Crystals of three elements: maximum atomic spin moments

This table records the maximum atomic spin moments calculated for 12 crystals of three elements. CP2K 2026.2 was used with LDA throughout. No calculation was needed for the mean atomic mass, which followed from the formula.

| crystal | structure | max. spin moment of an atom (μB) | mean atomic mass (u) |
|---|---|---|---|
| CrCoSb4 | Fdd2 | 0.0 | 99.66 |
| Co2NCl | P3m1 | 0.0 | 41.83 |
| MgCu2O4 | spinel | 0.0 | 30.77 |
| Ni2PbO3 | Cmmm | 0.2 | 62.10 |
| CuSnO3 | R-3 | 0.6 | 46.05 |
| VAsCl | P3m1 | 0.7 | 53.77 |
| TiVO4 | P2_1/c | 1.0 | 27.13 |
| Fe2CoSn3 | Cmmm | 1.6 | 87.79 |
| TiMnO4 | Cmmm | 2.7 | 27.80 |
| MnNi2Cu | Cmmm | 3.1 | 58.97 |
| CrInBr3 | P2_1/c | 4.0 | 81.31 |
| MnZnTe2 | P-4m2 | 4.6 | 93.88 |

Within this table, no clear connection was found between the maximum atomic spin moment of a crystal and its mean atomic mass. Splitting the table into the 3 crystals that contain manganese and the rest gave mean maximum atomic spin moments of 3.5 μB and 0.9 μB.